**Work function and density of states near the Fermi level of films with (010) faces**

Here are the work function and density of states near the Fermi level for 18 films with (010) faces. All values were calculated with PBEsol, using VASP.

| crystal | crystal structure | film | work function (eV) | DOS within 0.2 eV of the Fermi level (states/eV per atom) |
|---|---|---|---|---|
| GaIn2AsN2(010) | Imm2 | 5.6 Å | 4.384 | 0.2 |
| CuAg2Sn(010) | Pm | 20.6 Å | 4.557 | 0.3 |
| Ba2CuO3(010) | Immm | 6.2 Å | 3.046 | 0.3 |
| Ti2Al2CN(010) | Imm2 | 8.3 Å | 3.828 | 0.4 |
| CrPbO4(010) | Cmmm | 10.1 Å | 5.782 | 0.5 |
| RuWP2(010) | Pmn2_1 | 5.8 Å | 4.710 | 0.5 |
| W2MoSi5Ge(010) | Cm | 9.1 Å | 4.425 | 0.5 |
| Ni4SiGe(010) | Pmn2_1 | 15.0 Å | 4.698 | 0.6 |
| Al5CoNi(010) | Cm | 7.0 Å | 4.298 | 0.6 |
| TiSi(010) | Cmmm | 16.4 Å | 3.655 | 0.7 |
| PtRhO4(010) | Cmmm | 6.4 Å | 6.617 | 0.7 |
| TaWMo(010) | Fmm2 | 11.3 Å | 4.754 | 0.7 |
| AlFeCo(010) | – | 8 Å, Al at the surface | 4.597 | 0.8 |
| Hf3TiN2(010) | Amm2 | 7.5 Å | 3.622 | 0.9 |
| TiNi(010) | P2_1/m | 9.9 Å | 4.352 | 1.0 |
| HfIn(010) | Pnma | 6.1 Å | 4.385 | 1.1 |
| MnMo(010) | Cmmm | 8.5 Å | 4.704 | 1.1 |
| NiCuRu(010) | Imm2 | 7.2 Å | 5.091 | 1.4 |

Of all the crystals here, PtRhO4(010) has the largest work function (6.617 eV), while Ba2CuO3(010) has the smallest (3.046 eV). In this table, the density of states near the Fermi level and the work function are not related in any clear way.